This table collects the degree of spin polarisation near the Fermi level, density of states near the Fermi level and net spin moment per atom of 6 crystals that contain aluminium. The values come from PBE calculations carried out in GPAW. The geometries come from an earlier relaxation with LDA. The column of mean atomic mass derives from composition alone.

| crystal | structure | degree of spin polarisation (%) | DOS within 0.2 eV of the Fermi level (states/eV per atom) | net moment per atom (μB) | mean atomic mass (u) |
|---|---|---|---|---|---|
| AlFe2Mo | Heusler | 81.8 | 0.9 | 0.19 | 58.7 |
| NbAlCo6 | P4/mmm | 28.7 | 1.2 | 0.22 | 59.2 |
| VAlFeCo | F-43m | 80.3 | 0.8 | 0.23 | 48.2 |
| Mn2Al2GePb | P4mm | 63.8 | 0.6 | 0.55 | 73.9 |
| Mn2Al2SnPb | P4mm | 56.6 | 0.6 | 0.56 | 81.6 |
| AlCo2Mo | Heusler | 33.1 | 0.9 | 0.69 | 60.2 |

Crystals with a higher mean atomic mass tend to have a larger net spin moment per atom as well. The trend does not hold for AlFe2Mo against VAlFeCo. Although AlFe2Mo has a higher mean atomic mass, 58.7 u compared with 48.2 u, its net spin moment per atom of 0.19 μB is smaller than the 0.23 μB of VAlFeCo. AlCo2Mo shows the largest net spin moment per atom of the set, 0.69 μB, and AlFe2Mo the smallest, 0.19 μB.